For 16 crystals of space group I4mm, the table gives the density and volume per atom calculated with PBEsol in GPAW. No calculation is involved in the mean atomic mass, which is taken from the formula.

| crystal | mean atomic mass (u) | density (g/cm³) | volume per atom (Å³) |
|---|---|---|---|
| LaRhPb3 | 172.68 | 10.67 | 26.873 |
| GaAuSn | 128.47 | 10.61 | 20.113 |
| HfTiCrN3 | 53.40 | 8.88 | 9.987 |
| Ce2GaSb4As | 113.99 | 8.02 | 23.598 |
| MoSiGe | 65.55 | 7.74 | 14.069 |
| BaRh2AsP | 89.81 | 7.41 | 20.126 |
| BaPtSi3 | 83.33 | 7.15 | 19.340 |
| CaFe2AsP | 51.53 | 5.73 | 14.934 |
| CoPdRuSi6 | 48.33 | 5.59 | 14.364 |
| TiAlCu | 46.13 | 5.42 | 14.126 |
| ZrTiGe2O6 | 38.03 | 4.82 | 13.098 |
| TaVSe5 | 89.54 | 4.10 | 36.232 |
| CsNaNiF4 | 41.51 | 4.07 | 16.925 |
| RbNaNiF4 | 34.73 | 3.85 | 14.998 |
| KNaNiF4 | 28.11 | 3.37 | 13.835 |
| K4Mg4Sb3As | 57.82 | 3.21 | 29.922 |

In most cases, the crystals whose volume per atom is larger also have a higher mean atomic mass. Compared with HfTiCrN3, RbNaNiF4 has the larger volume per atom (14.998 Å³ against 9.987 Å³), yet its mean atomic mass, at 34.73 u against 53.40 u, is lower. The series KNaNiF4 13.835 Å³, RbNaNiF4 14.998 Å³, CsNaNiF4 16.925 Å³ changes one element down a group, and each step raises the volume per atom. The largest volume per atom in the table belongs to TaVSe5 (36.232 Å³), the smallest to HfTiCrN3 (9.987 Å³). Volume per atom averages 12.404 Å³ among the 3 crystals that contain titanium and 20.410 Å³ among the others.